Density of states near the Fermi level, density and volume per atom across crystals of space group P6/mmm

We calculate the density of states near the Fermi level, density and volume per atom of 6 crystals of space group P6/mmm with PBE, running CP2K, and collect the results in this table. The formula alone fixes the mean atomic mass, so this column is not a calculated result.

```
crystal,DOS within 0.2 eV of the Fermi level (states/eV per atom),mean atomic mass (u),density (g/cm³),volume per atom (Å³)
LuOs3B2,0.5,128,16.1,13.22
TaGa2,0.5,107,10.8,16.42
NbGa2,0.5,77,7.8,16.46
YSi2,0.6,48,4.2,19.09
VGa2,0.8,63,7.1,14.81
VP2,0.9,38,4.8,13.09
```

As a rule, though not without exceptions, the density of states near the Fermi level is lower where the mean atomic mass is higher. VGa2 breaks the pattern relative to YSi2. Its mean atomic mass is higher (63 u against 48 u), while its density of states near the Fermi level is higher (0.8 states/eV per atom against 0.6 states/eV per atom).